Table of band gaps for crystals that contain indium

This table holds calculated band gaps for 15 crystals that contain indium. The method is PBE+D3, and the program is SIESTA 5.4.2. Before these calculations, the structures had been relaxed with PBE+D3(BJ). The column with the mean atomic mass needs no calculation. The formula fixes it.

```
crystal        structure  band gap (eV)  mean atomic mass (u)
GaIn3S4               Cm          0.899                  67.8
GaInSeS              R3m          0.827                  73.9
Ga6In2Se5S3         P3m1          0.818                  71.2
InS             P6_3/mmc          0.814                  73.4
GaIn3Se2S2          P3m1          0.673                  79.5
Ga3In9TeSe6S5       P31m          0.634                  83.5
Ga3InSe4            P3m1          0.590                  80.0
GaInSe2               Cm          0.537                  85.6
GaIn3TeSe2S         P31m          0.433                  91.5
InSe            P6_3/mmc          0.418                  96.9
GaIn5Se6              Cm          0.354                  93.1
InTe            P6_3/mmc          0.299                 121.2
Ga3InTe4            P3m1          0.279                 104.3
GaIn7TeSe7          P3m1          0.179                  97.1
GaIn3Te4              Cm          0.152                 115.6
```

Crystals with a higher mean atomic mass mostly have a smaller band gap. InTe and GaIn7TeSe7 go against this. InTe has the higher mean atomic mass, 121.2 u to 97.1 u, while its band gap of 0.299 eV is larger than the 0.179 eV of GaIn7TeSe7. The band gap ranges from 0.152 eV for GaIn3Te4 up to 0.899 eV for GaIn3S4. A calculation of this kind does not settle whether each crystal can be made. Several may exist only on paper.